**Crystals of space group Pm: band gap, formation energy and bulk modulus**

Below you will find 10 crystals of space group Pm. Their band gap, formation energy and bulk modulus were computed with PBE+D3(BJ) in VASP 6.6.1. The mean atomic mass does not come out of the calculations but follows from the chemical formula.

```json
[
  {"crystal": "GaInS2", "band gap (eV)": 1.05, "formation energy (eV/atom)": -0.642, "bulk modulus (GPa)": 32, "mean atomic mass (u)": 62.2},
  {"crystal": "GaIn3S4", "band gap (eV)": 0.83, "formation energy (eV/atom)": -0.605, "bulk modulus (GPa)": 31, "mean atomic mass (u)": 67.8},
  {"crystal": "TaReS4", "band gap (eV)": 0.59, "formation energy (eV/atom)": -1.009, "bulk modulus (GPa)": 62, "mean atomic mass (u)": 82.6},
  {"crystal": "Ga3InSe4", "band gap (eV)": 0.54, "formation energy (eV/atom)": -0.522, "bulk modulus (GPa)": 30, "mean atomic mass (u)": 80.0},
  {"crystal": "HfPtSe2S2", "band gap (eV)": 0.41, "formation energy (eV/atom)": -0.893, "bulk modulus (GPa)": 42, "mean atomic mass (u)": 99.3},
  {"crystal": "NbAlAs2Br2", "band gap (eV)": 0.23, "formation energy (eV/atom)": -0.436, "bulk modulus (GPa)": 21, "mean atomic mass (u)": 71.6},
  {"crystal": "Hf2PS2Cl", "band gap (eV)": 0.19, "formation energy (eV/atom)": -1.383, "bulk modulus (GPa)": 35, "mean atomic mass (u)": 81.3},
  {"crystal": "Sc2InBiTe6", "band gap (eV)": 0.00, "formation energy (eV/atom)": -0.694, "bulk modulus (GPa)": 35, "mean atomic mass (u)": 117.9},
  {"crystal": "ScNbP2Cl2", "band gap (eV)": 0.00, "formation energy (eV/atom)": -1.093, "bulk modulus (GPa)": 83, "mean atomic mass (u)": 45.1},
  {"crystal": "HfPtSe3S", "band gap (eV)": 0.00, "formation energy (eV/atom)": -0.837, "bulk modulus (GPa)": 33, "mean atomic mass (u)": 107.1}
]
```

- If you compare pairs of crystals, the one with the higher formation energy mostly has the lower bulk modulus.
- The tendency does not hold for TaReS4 and Hf2PS2Cl. The formation energy of TaReS4 is −1.009 eV/atom and that of Hf2PS2Cl is −1.383 eV/atom, but the bulk modulus of TaReS4 (62 GPa) is higher than that of Hf2PS2Cl (35 GPa).
- The bulk modulus ranges from 21 GPa for NbAlAs2Br2 up to 83 GPa for ScNbP2Cl2.